This table shows the mean nearest-neighbour distance and effective electron mass of 15 crystals of three elements. None of the values is measured: all were calculated in VASP 6.6.1 with OFR2.

| crystal | structure | mean nearest-neighbour distance (Å) | electron mass (mₑ) |
|---|---|---|---|
| Lu2SnTe | I-42d | 2.8906 | 0.9 |
| ZrAlAu | half-Heusler | 2.7090 | 0.4 |
| HfAlAu | half-Heusler | 2.6880 | 0.4 |
| TiAlAu | half-Heusler | 2.6145 | 0.7 |
| ScAgS2 | P3m1 | 2.4947 | 0.9 |
| NbCoSi | half-Heusler | 2.4158 | 0.2 |
| SrTiO3 | cubic perovskite | 2.1110 | 0.6 |
| NbGaO4 | P2/c | 1.9176 | 1.1 |
| Ti2N2O | Cmc2_1 | 1.8455 | 0.9 |
| HfGeO4 | I4_1/amd | 1.8088 | 0.5 |
| Mg3BN3 | P4/mmm | 1.7557 | 0.3 |
| SnSiO4 | R3m | 1.7128 | 0.5 |
| SnSiO4 | P4_122 | 1.7100 | 0.6 |
| Y2C3N6 | C2/m | 1.4330 | 0.8 |
| Sc2C3N6 | C2/m | 1.4057 | 0.8 |

Of all the crystals listed, NbGaO4 has the largest effective electron mass, at 1.1 mₑ. The smallest effective electron mass belongs to NbCoSi, at 0.2 mₑ. No clear connection between the mean nearest-neighbour distance and the effective electron mass can be seen among the crystals listed.